This table contains density of states near the Fermi level and work function of 13 films with (11-20) faces, computed at the PBEsol level with VASP 6.6.1.

| crystal | crystal structure | film | DOS within 0.2 eV of the Fermi level (states/eV per atom) | work function (eV) |
|---|---|---|---|---|
| SrMn2P2(11-20) | P-3m1 | 5.7 Å | 0.7 | 3.2 |
| LuMg(11-20) | – | 10 Å, Lu at the surface | 1.4 | 3.3 |
| HfTa(11-20) | R-3m | 10.6 Å | 1.4 | 3.5 |
| ZrTiN2(11-20) | P-6m2 | 6.1 Å | 0.6 | 3.6 |
| Zr5Ti2Be3B5(11-20) | – | 8 Å, Ti at the surface | 0.7 | 3.6 |
| TiNbN2(11-20) | P-6m2 | 4.4 Å | 0.6 | 3.8 |
| NbN(11-20) | NiAs type | 8.9 Å | 0.4 | 4.0 |
| TiMoN2(11-20) | P-6m2 | 7.1 Å | 0.7 | 4.1 |
| Ag3Pd(11-20) | P-6m2 | 4.2 Å | 0.4 | 4.5 |
| AlNiCu2(11-20) | R-3m | 6.5 Å | 0.6 | 4.5 |
| Re(11-20) | hcp | 11.0 Å | 0.8 | 4.6 |
| Re3N(11-20) | P-6m2 | 7.0 Å | 0.8 | 4.8 |
| CoPt(11-20) | WC type | 6.7 Å | 1.4 | 5.0 |

No clear relation between the work function and the density of states near the Fermi level is seen in this table. The largest work function in the table is found for CoPt(11-20) (5.0 eV), the smallest for SrMn2P2(11-20) (3.2 eV).